The table below lists the Poisson's ratio and elastic constant C11 of 18 crystals of three elements, calculated with PBEsol in Quantum ESPRESSO 7.5.

<table>
<tr><th>crystal</th><th>Poisson's ratio</th><th>C11 (GPa)</th></tr>
<tr><td>Ca3GeO (Pm-3m)</td><td>0.1716</td><td>135</td></tr>
<tr><td>LiIO3 (P6_3)</td><td>0.2191</td><td>95</td></tr>
<tr><td>RbMgF3 (cubic perovskite)</td><td>0.2377</td><td>127</td></tr>
<tr><td>LiTiO2 (P4/mmm)</td><td>0.2380</td><td>314</td></tr>
<tr><td>KAsS2 (R-3m)</td><td>0.2381</td><td>98</td></tr>
<tr><td>CaCd2P2 (P-3m1)</td><td>0.2513</td><td>128</td></tr>
<tr><td>Al5GaN6 (R3)</td><td>0.2570</td><td>374</td></tr>
<tr><td>YInN2 (I4_1/amd)</td><td>0.2586</td><td>271</td></tr>
<tr><td>Zr2CO (R-3m)</td><td>0.2616</td><td>391</td></tr>
<tr><td>LiInO2 (I4_1/amd)</td><td>0.2644</td><td>216</td></tr>
<tr><td>H4BrN (P-43m)</td><td>0.2701</td><td>42</td></tr>
<tr><td>Ga2InSb3 (I-4m2)</td><td>0.2734</td><td>87</td></tr>
<tr><td>Ru4Si3Ge (R3)</td><td>0.2940</td><td>381</td></tr>
<tr><td>Al4PN3 (R3m)</td><td>0.2997</td><td>252</td></tr>
<tr><td>HfAlAu (half-Heusler)</td><td>0.2998</td><td>203</td></tr>
<tr><td>CaSiO3 (R-3c)</td><td>0.3024</td><td>169</td></tr>
<tr><td>CdHg4Te5 (I-4m2)</td><td>0.3529</td><td>65</td></tr>
<tr><td>Mg2SeS (P-4m2)</td><td>0.3584</td><td>81</td></tr>
</table>

In terms of Poisson's ratio, the extremes are Mg2SeS (0.3584) and Ca3GeO (0.1716). No clear trend links the Poisson's ratio to the elastic constant C11 across this set.